Here you find calculated formation energy, mean nearest-neighbour distance and density for 14 crystals that contain tin. The method is PBEsol, and the program is GPAW. The mean atomic mass is taken from the formula. It is not a result of the calculations.

| crystal | structure | formation energy (eV/atom) | mean nearest-neighbour distance (Å) | density (g/cm³) | mean atomic mass (u) |
|---|---|---|---|---|---|
| Si11Ge2SnC2 | Cm | 0.28 | 2.1576 | 3.40 | 37.31 |
| Si7SnC8 | Cm | -0.08 | 1.8969 | 3.88 | 25.71 |
| Si2Ge7Sn | Imm2 | 0.04 | 2.4463 | 4.86 | 68.33 |
| HfSn3Se2S6 | Cm | -0.66 | 2.5700 | 5.15 | 73.74 |
| GeSnSe2 | P4/mmm | -0.31 | 2.8823 | 6.05 | 87.32 |
| Ge4SnC | C2 | 0.45 | 2.1447 | 6.25 | 70.21 |
| LiMgPdSn | P4_222 | -0.54 | 2.7701 | 6.27 | 64.09 |
| PtSn3Se8 | R-3m | -0.37 | 2.5947 | 6.39 | 98.58 |
| PbSnS2 | Pmm2 | -0.50 | 2.8347 | 6.53 | 97.51 |
| GeSn | P2 | 0.09 | 2.7843 | 7.04 | 95.67 |
| Li2HgSn | F-43m | -0.39 | 2.9137 | 7.26 | 83.30 |
| Ti4PdPt3Sn4 | P-43m | -0.80 | 2.6462 | 9.71 | 113.16 |
| Cu4AgPdSn2 | R3m | -0.05 | 2.6643 | 9.73 | 88.24 |
| Au5Sn | R32 | -0.07 | 2.9116 | 16.91 | 183.93 |

Li2HgSn has the largest mean nearest-neighbour distance in the table, with 2.9137 Å. Si7SnC8 has the smallest mean nearest-neighbour distance, with 1.8969 Å. As a rule, a higher density comes with a larger mean nearest-neighbour distance. There may be exceptions. Compare Ti4PdPt3Sn4 (density 9.71 g/cm³, mean nearest-neighbour distance 2.6462 Å) with GeSnSe2 (density 6.05 g/cm³, mean nearest-neighbour distance 2.8823 Å). Ti4PdPt3Sn4 has the higher density, yet the smaller mean nearest-neighbour distance. Similar density does not mean similar mean nearest-neighbour distance. Ge4SnC has 6.25 g/cm³ and LiMgPdSn has 6.27 g/cm³. But the mean nearest-neighbour distance is 2.1447 Å for Ge4SnC and 2.7701 Å for LiMgPdSn.